The mean nearest-neighbour distance, surface energy and net spin moment per atom of films with (110) faces as calculated

The table below lists the mean nearest-neighbour distance, surface energy and net spin moment per atom of 8 films with (110) faces, as I calculated them with PBEsol in GPAW.

| crystal | crystal structure | film | mean nearest-neighbour distance (Å) | surface energy (J/m²) | net moment per atom (μB) |
|---|---|---|---|---|---|
| CoMoSi(110) | half-Heusler | 7.8 Å | 2.30 | 2.116 | 0.000 |
| FeCo(110) | CsCl type | 4.0 Å | 2.35 | 2.600 | 2.267 |
| Ni(110) | fcc | 14.7 Å | 2.41 | 2.709 | 0.652 |
| MnCdCoSi(110) | P4mm | 5.8 Å | 2.42 | 1.738 | 0.849 |
| GaFe3(110) | Fm-3m | 8.0 Å | 2.43 | 2.221 | 1.676 |
| Al2CoAg(110) | P4mm | 9.0 Å | 2.47 | 1.247 | 0.098 |
| MnGa(110) | P4/mmm | 3.8 Å | 2.61 | 1.743 | 1.613 |
| MnAu2(110) | I4/mmm | 4.7 Å | 2.74 | 1.169 | 1.455 |

In this table the largest mean nearest-neighbour distance belongs to MnAu2(110), with 2.74 Å, and the smallest mean nearest-neighbour distance to CoMoSi(110), with 2.30 Å. I find that a higher surface energy usually goes with a smaller mean nearest-neighbour distance here. I note Ni(110) and CoMoSi(110) as one departure from the rule. The surface energy of Ni(110) (2.709 J/m²) is higher than that of CoMoSi(110) (2.116 J/m²), and still its mean nearest-neighbour distance, 2.41 Å, is larger than 2.30 Å.